## Crystals of space group Pm-3m: bulk modulus and density of states near the Fermi level

Listed are 6 crystals of space group Pm-3m with their bulk modulus and density of states near the Fermi level, all computed at the WC level in SIESTA.

| crystal | bulk modulus (GPa) | DOS within 0.2 eV of the Fermi level (states/eV per atom) |
|---|---|---|
| LaSc3B | 66.43 | 1.435 |
| Sn | 55.42 | 0.563 |
| Bi | 55.55 | 0.561 |
| Ge | 72.84 | 0.464 |
| Ti3NbN4 | 303.39 | 0.426 |
| As | 86.16 | 0.423 |

The density of states near the Fermi level is highest for LaSc3B and lowest for As, at 1.435 states/eV per atom and 0.423 states/eV per atom. Crystals with a higher bulk modulus mostly have a lower density of states near the Fermi level. Against this, LaSc3B has a higher bulk modulus than Sn (66.43 GPa against 55.42 GPa) but a higher density of states near the Fermi level (1.435 states/eV per atom against 0.563 states/eV per atom).